## Sheets that contain tellurium: density of states near the Fermi level and work function

Here 17 sheets that contain tellurium appear with their density of states near the Fermi level and work function, each computed with LDA using SIESTA. The calculations start from structures already relaxed with PBE+D3(BJ).

```
crystal                        form  DOS within 0.2 eV of the Fermi level (states/eV per atom)  work function (eV)
W4Te7Se                    2 layers                                                      0.223                 4.6
WTe2                   single layer                                                      0.176                 4.6
WMoTe4                 single layer                                                      0.194                 4.7
SiTe2       turned 180°, Te over Te                                                      0.436                 4.9
HfTaTe2S2                  2 layers                                                      0.510                 4.9
HfTe2                      4 layers                                                      0.288                 5.0
HfVTe4                     2 layers                                                      0.569                 5.0
TaGaTe4                    2 layers                                                      0.428                 5.1
ZrTe2                      4 layers                                                      0.331                 5.1
VAlTe4                 single layer                                                      0.642                 5.1
HfTeS                  single layer                                                      0.231                 5.1
Ti2PTe2                    2 layers                                                      0.490                 5.1
WMoTe2S2               single layer                                                      0.342                 5.1
HfTeSe                     2 layers                                                      0.217                 5.2
ZrHf2TeS5              single layer                                                      0.122                 5.3
Hf3Te2Se3S             single layer                                                      0.163                 5.3
In2Te3                 single layer                                                      0.411                 5.5
```

The density of states near the Fermi level peaks at 0.642 states/eV per atom for VAlTe4 and bottoms out at 0.122 states/eV per atom for ZrHf2TeS5. The table reveals no clear link between the density of states near the Fermi level and the work function. We split the table: the 3 crystals that contain selenium average 0.201 states/eV per atom in density of states near the Fermi level, the others 0.369 states/eV per atom.